# Formation energy, maximum zone-centre phonon frequency without LO shift and volume per atom in crystals of space group P-6m2

Using SevenNet-0 as implemented in SevenNet 0.13.0, the formation energy, maximum zone-centre phonon frequency without LO shift and volume per atom were computed for 14 crystals of space group P-6m2. The table summarizes these values. The column for mean atomic mass comes from the chemical formula alone and not from the calculations.

<table>
<tr><th>crystal</th><th>mean atomic mass (u)</th><th>formation energy (eV/atom)</th><th>max. phonon at Γ, no LO shift (cm⁻¹)</th><th>volume per atom (Å³)</th></tr>
<tr><td>InAu2Sb</td><td>157.63</td><td>−0.138</td><td>105.6</td><td>23.78</td></tr>
<tr><td>Gd2GaAu2Sb</td><td>149.99</td><td>−0.840</td><td>179.1</td><td>23.35</td></tr>
<tr><td>Gd2GaAu2As</td><td>142.18</td><td>−0.920</td><td>177.0</td><td>22.08</td></tr>
<tr><td>Gd2GaAu2P</td><td>134.86</td><td>−0.904</td><td>236.7</td><td>21.46</td></tr>
<tr><td>NiCuIr2</td><td>126.67</td><td>0.115</td><td>225.4</td><td>13.06</td></tr>
<tr><td>BaSrZr2Te6</td><td>117.30</td><td>−1.179</td><td>156.9</td><td>33.77</td></tr>
<tr><td>Mn2BiSb</td><td>110.15</td><td>0.098</td><td>212.7</td><td>21.82</td></tr>
<tr><td>Nb6GePb</td><td>104.66</td><td>0.017</td><td>183.3</td><td>18.55</td></tr>
<tr><td>TaNbN2</td><td>75.47</td><td>−1.009</td><td>602.8</td><td>11.02</td></tr>
<tr><td>HfCrN2</td><td>64.62</td><td>−0.942</td><td>621.5</td><td>10.41</td></tr>
<tr><td>FeCo9</td><td>58.62</td><td>0.038</td><td>289.6</td><td>10.85</td></tr>
<tr><td>ScAlBi2O6</td><td>58.59</td><td>−2.161</td><td>754.3</td><td>14.05</td></tr>
<tr><td>AlGaSbN</td><td>58.12</td><td>0.640</td><td>302.8</td><td>22.03</td></tr>
<tr><td>Na2LiSbO4</td><td>29.83</td><td>−1.360</td><td>787.4</td><td>13.49</td></tr>
</table>

The volume per atom and the maximum zone-centre phonon frequency without LO shift tend to move in opposite directions: most crystals with a larger volume per atom have a lower maximum zone-centre phonon frequency without LO shift. The comparison of ScAlBi2O6 with FeCo9 runs against this pattern. Although ScAlBi2O6 has a larger volume per atom (14.05 Å³ versus 10.85 Å³), its maximum zone-centre phonon frequency without LO shift of 754.3 cm⁻¹ is higher than that of FeCo9 (289.6 cm⁻¹).